We calculated the maximum shift of a host atom and outward shift of the neighbours of 13 point defects in crystals that contain tin with GFN1-xTB, using tblite 0.8.0, and the results are given below.

| crystal | crystal structure | defect | max. shift of a host atom (Å) | mean outward shift of neighbours (Å) |
|---|---|---|---|---|
| Si2Ge5Sn | P3m1 | Sn-on-Ge antisite (next to 4 Si), cell of 32 atoms | 0.15 | 0.14 |
| Ge7Sn | P3m1 | Ge vacancy (site 7 of 7), cell of 31 atoms | 0.17 | -0.11 |
| SiGe7Sn2 | Cm | Ge vacancy (site 7 of 7), cell of 29 atoms | 0.18 | -0.13 |
| Si3Ge3SnC | Pmm2 | Si-on-Sn antisite, cell of 32 atoms | 0.20 | -0.17 |
| Si2Ge3Sn | P3m1 | Si-on-Sn antisite (site 1 of 2), cell of 36 atoms | 0.22 | -0.18 |
| GeSn | wurtzite | Sn vacancy, cell of 35 atoms | 0.44 | -0.43 |
| Si4SnC5 | P3m1 | C vacancy (site 2 of 5), cell of 39 atoms | 0.53 | -0.17 |
| Si7Sn2C | Cm | C-on-Sn antisite (site 1 of 2), cell of 30 atoms | 0.59 | -0.53 |
| Si5Sn3 | R3m | Si vacancy (site 2 of 5), cell of 31 atoms | 0.63 | -0.57 |
| Si2Sn | Pm | Si vacancy (site 3 of 8), cell of 23 atoms | 0.79 | -0.49 |
| Ge3Sn | Cm | Sn vacancy (next to 1 Ge and 3 Sn), cell of 23 atoms | 1.28 | -0.54 |
| Si5SnN8 | Pm | Si vacancy (site 2 of 5), cell of 27 atoms | 1.33 | -0.13 |
| Si3Ge3Sn2 | Pm | Ge vacancy (next to 2 Ge and 2 Si), cell of 31 atoms | 2.77 | -0.71 |

A larger maximum shift of a host atom tended to go with a smaller outward shift of the neighbours. A counterexample was the Si vacancy in Si5SnN8 compared with the Sn vacancy in GeSn. Its maximum shift of a host atom of 1.33 Å exceeded the 0.44 Å of the Sn vacancy in GeSn, but its outward shift of the neighbours of -0.13 Å was larger than the -0.43 Å of the Sn vacancy in GeSn. The Ge vacancy in Si3Ge3Sn2 had the largest maximum shift of a host atom, 2.77 Å, and the Sn-on-Ge antisite in Si2Ge5Sn the smallest, 0.15 Å.